**On the volume per atom and formation energy of crystals of space group R-3m**

The following table gives the calculated volume per atom and formation energy of 11 crystals of space group R-3m. The calculations were carried out with PBEsol in VASP.

| crystal | volume per atom (Å³) | formation energy (eV/atom) |
|---|---|---|
| Ta5Al2C3 | 13.50 | −0.61 |
| TiSnN2 | 12.05 | −0.60 |
| ZnSnS2 | 19.60 | −0.45 |
| ZrTaC2 | 11.76 | −0.85 |
| AlGaAu6F12 | 13.92 | −1.23 |
| NbMoN2 | 10.19 | −0.73 |
| In4Se3 | 25.41 | −0.38 |
| Ti4NbN5 | 9.55 | −1.81 |
| MgMn4O8 | 10.31 | −1.88 |
| Ge5Se4S | 21.00 | −0.24 |
| Co3Ge2Se2 | 14.26 | −0.17 |

A tendency is seen for the volume per atom to increase with the formation energy: crystals with a higher formation energy mostly show a larger volume per atom. Comparison of TiSnN2 with AlGaAu6F12 shows a departure from this pattern. The formation energy of TiSnN2 is higher (−0.60 eV/atom compared with −1.23 eV/atom), whereas its volume per atom is smaller (12.05 Å³ compared with 13.92 Å³). Co3Ge2Se2 and In4Se3 constitute a further case in which the tendency is not obeyed. Despite the higher formation energy of Co3Ge2Se2 (−0.17 eV/atom, as against −0.38 eV/atom), the volume per atom calculated for Co3Ge2Se2, 14.26 Å³, is smaller than the 25.41 Å³ of In4Se3.